# Volume per atom and density of crystals that contain germanium: calculated values

Scope: 19 crystals that contain germanium. Quantities: volume per atom and density. Method: PET-MAD-S 1.6, run in UPET. Mean atomic mass is derived from the formula, not from the calculations.

| crystal | volume per atom (Å³) | density (g/cm³) | mean atomic mass (u) |
|---|---|---|---|
| Si3GeO8 (P2/m) | 8.166 | 4.83 | 23.74 |
| SiGeO4 (Pnc2) | 8.385 | 5.44 | 27.45 |
| SiGeSn2O8 (P2/m) | 10.278 | 6.28 | 38.84 |
| Co2SiGe (P2_1) | 11.189 | 8.11 | 54.65 |
| MoGeC2 (P3m1) | 12.400 | 6.45 | 48.15 |
| Si2Ge3PbN8 (Pm) | 12.450 | 5.65 | 42.38 |
| HfNi6Si3Ge3 (P-6m2) | 12.574 | 8.46 | 64.06 |
| MgGe2SnN4 (Cm) | 13.335 | 5.36 | 43.04 |
| W2MoGe6 (C222) | 14.916 | 11.13 | 99.93 |
| HfTiCu2Ge2 (I4mm) | 15.184 | 9.09 | 83.12 |
| PdPt3Si2Ge2 (Pm) | 15.731 | 11.78 | 111.64 |
| Nb3Ge (Pm-3n) | 17.212 | 8.47 | 87.84 |
| Si5Ge2SnC2 (R3m) | 17.326 | 4.11 | 42.84 |
| ZrPtGe (P-43m) | 20.635 | 9.63 | 119.64 |
| SiGe (Amm2) | 21.390 | 3.91 | 50.36 |
| GeSeS (Cc) | 26.221 | 3.88 | 61.22 |
| Ge2SnTe2S (P3m1) | 27.406 | 5.57 | 91.87 |
| BaGe2 (I4_1/amd) | 27.975 | 5.59 | 94.20 |
| Ge2Sn3 (R-3m) | 30.353 | 5.49 | 100.28 |

Crystals with a higher mean atomic mass mostly have a larger volume per atom as well. The tendency does not hold for HfNi6Si3Ge3 and Si5Ge2SnC2. Although HfNi6Si3Ge3 has the higher mean atomic mass, 64.06 u against 42.84 u, its volume per atom of 12.574 Å³ is smaller than the 17.326 Å³ of Si5Ge2SnC2. The mean atomic mass of W2MoGe6, 99.93 u, is close to that of Ge2Sn3, 100.28 u. Their volumes per atom differ clearly: 14.916 Å³ against 30.353 Å³. Of all entries, Ge2Sn3 has the largest volume per atom (30.353 Å³). The smallest belongs to Si3GeO8 (8.166 Å³).